The 8 films that contain sulfur in the table are listed with their electron affinity, band gap and ionisation energy. These were obtained from calculations with PBE0@PBE in GPAW. The geometries come from an earlier relaxation with LDA.

| crystal | crystal structure | film | electron affinity (eV) | band gap (eV) | ionisation energy (eV) |
|---|---|---|---|---|---|
| IrSbS(100) | Pmn2_1 | 3.8 Å | 4.22 | 1.40 | 5.6 |
| Li2Bi2Se3S(100) | Imm2 | 14.0 Å | 3.67 | 1.81 | 5.5 |
| SiS2(110) | I-42d | 13.3 Å | 3.65 | 4.16 | 7.8 |
| ZnCdHgS3(010) | Imm2 | 5.9 Å | 3.52 | 3.12 | 6.6 |
| Ga2S3(010) | Cc | 9.5 Å | 3.40 | 3.80 | 7.2 |
| MgZn2TeS2(010) | – | 12 Å, Te at the surface | 2.62 | 2.78 | 5.4 |
| LiAgS(100) | Cmcm | 4.5 Å | 2.56 | 4.13 | 6.7 |
| NaAlSeS(11-20) | R3m | 5.4 Å | 2.17 | 3.42 | 5.6 |

The largest band gap belongs to SiS2(110) (4.16 eV), the smallest band gap to IrSbS(100) (1.40 eV). A larger band gap generally goes with a higher ionisation energy. Compare MgZn2TeS2(010) with IrSbS(100): the band gap is 2.78 eV and 1.40 eV, so MgZn2TeS2(010) has the larger band gap. The ionisation energy of MgZn2TeS2(010) (5.4 eV) is nevertheless lower than that of IrSbS(100) (5.6 eV).